For 14 crystals of space group Cmmm, we worked out the shear modulus and Poisson's ratio. The method was PBEsol, and the program was the unnamed code. The table shows the values.

| crystal | shear modulus (GPa) | Poisson's ratio |
|---|---|---|
| ZrNb | 23.25 | 0.4159 |
| NbW | 88.28 | 0.3430 |
| GaIn3Te4 | 18.79 | 0.3298 |
| InWO4 | 80.12 | 0.3232 |
| TaSbO5 | 56.28 | 0.3198 |
| LuSc2F9 | 39.30 | 0.3123 |
| Ta2SiGe | 82.41 | 0.3047 |
| AlW7 | 133.79 | 0.2983 |
| MnCd2Re5Ge4 | 86.30 | 0.2847 |
| Al3PtRu2 | 122.14 | 0.2643 |
| Hf3MoN4 | 172.95 | 0.2548 |
| V4C3O | 187.21 | 0.2416 |
| VWSi4 | 169.10 | 0.1810 |
| ThTiB4 | 186.52 | 0.1587 |

The highest shear modulus belongs to V4C3O, with 187.21 GPa. The lowest shear modulus belongs to GaIn3Te4, with 18.79 GPa. In most cases, a higher Poisson's ratio goes with a lower shear modulus. There may be exceptions. The trend does not hold for NbW and LuSc2F9. NbW has a Poisson's ratio of 0.3430 and LuSc2F9 one of 0.3123. Still, the shear modulus of NbW is higher: 88.28 GPa against 39.30 GPa.